Table of net spin moment per atom, density of states near the Fermi level and formation energy for crystals that contain tin

This page collects the net spin moment per atom, density of states near the Fermi level and formation energy of 7 crystals that contain tin, as calculated with PBE+D3(BJ) in GPAW 26.7.0. The column for mean atomic mass is derived from the formula alone and is not a calculated result.

| crystal | structure | net moment per atom (μB) | mean atomic mass (u) | DOS within 0.2 eV of the Fermi level (states/eV per atom) | formation energy (eV/atom) |
|---|---|---|---|---|---|
| VSnTe4 | P2/m | 0.1 | 113 | 0.71 | -0.1874 |
| VSnSe4 | P2/m | 0.1 | 81 | 0.56 | -0.4500 |
| VSnS4 | P2/m | 0.1 | 50 | 0.45 | -0.6589 |
| VSnSe4 | P3m1 | 0.2 | 81 | 0.42 | -0.4386 |
| NbVSnS6 | Cm | 0.1 | 51 | 0.42 | -0.8438 |
| VSn2Se6 | P-3m1 | 0.1 | 85 | 0.36 | -0.4118 |
| VSnTe2S2 | P-6m2 | 0.1 | 81 | 0.30 | -0.2953 |

Of all the entries, VSnTe4 comes out with the highest density of states near the Fermi level (0.71 states/eV per atom) and VSnTe2S2 with the lowest density of states near the Fermi level (0.30 states/eV per atom). Knowing the mean atomic mass of a crystal in this table tells one little about its density of states near the Fermi level. Replacing one element by the one below it in its group gives the series VSnS4 0.45 states/eV per atom, VSnSe4 (P2/m) 0.56 states/eV per atom, VSnTe4 0.71 states/eV per atom, and the density of states near the Fermi level rises each time. Of the crystals in the table, 3 contain sulfur. Their mean density of states near the Fermi level is 0.39 states/eV per atom, while that of the others is 0.51 states/eV per atom.